The table lists the distance to the site's neighbours and change in volume per atom of 13 point defects in crystals that contain germanium, all calculated with rev-vdW-DF2 in Quantum ESPRESSO.

```
crystal      crystal structure                                             defect  mean distance to neighbours (Å)  change in volume (%)
GeSb2Te4                   R3m                                              25% I                            3.333                  4.32
GeSb4Te7                 P-3m1                         Pb-doped, cell of 36 atoms                            3.208                  0.09
ScGe2SbTe5                P3m1                         Mg-doped, cell of 36 atoms                            3.025                 -0.65
GeS                       Pnma  12.5% Br, +1.2% biaxial strain in the (100) plane                            2.863                  2.49
GeBi3SbTe7                P3m1                                           14.3% As                            2.873                 -5.33
GeSnO2                  P4/nmm                          F-doped, cell of 32 atoms                            2.335                 -1.65
GeSb2Te3Se                  Pm                          I-doped, cell of 28 atoms                            3.047                  2.57
Sc2GeSb2Se7              P-3m1                                            14.3% I                            3.421                  3.87
Ge2SeS                  Pmn2_1                                           12.5% Cl                            2.771                 -0.69
Ge2Sb2Te5                P-3m1                                             25% Sn                            3.134                 -0.95
GeBiSbSe4                  R3m                         Pb-doped, cell of 28 atoms                            3.005                 -0.74
Ge2BiSbTe5                P3m1                                             20% As                            2.835                 -5.70
Ge2Bi2Te5                P-3m1                          P-doped, cell of 36 atoms                            2.857                 -2.20
```

The distance to the site's neighbours ranges from 2.335 Å for F-doped GeSnO2 to 3.421 Å for Sc2GeSb2Se7 with 14.3% I. Where the change in volume per atom is larger, the distance to the site's neighbours is usually larger too. With a change in volume per atom of 2.49 %, GeS with 12.5% Br exceeds Ge2Sb2Te5 with 25% Sn (-0.95 %) in this respect, yet the distance to the site's neighbours of GeS with 12.5% Br, 2.863 Å, is smaller than that of Ge2Sb2Te5 with 25% Sn, 3.134 Å. Likewise, Ge2SeS with 12.5% Cl has a larger change in volume per atom than GeBi3SbTe7 with 14.3% As (-0.69 % and -5.33 %, respectively), but the distance to the site's neighbours of Ge2SeS with 12.5% Cl is smaller, at 2.771 Å against 2.873 Å. Of the entries, 9 contain antimony, and their mean distance to the site's neighbours is 3.098 Å, compared with 2.707 Å for the remaining crystals.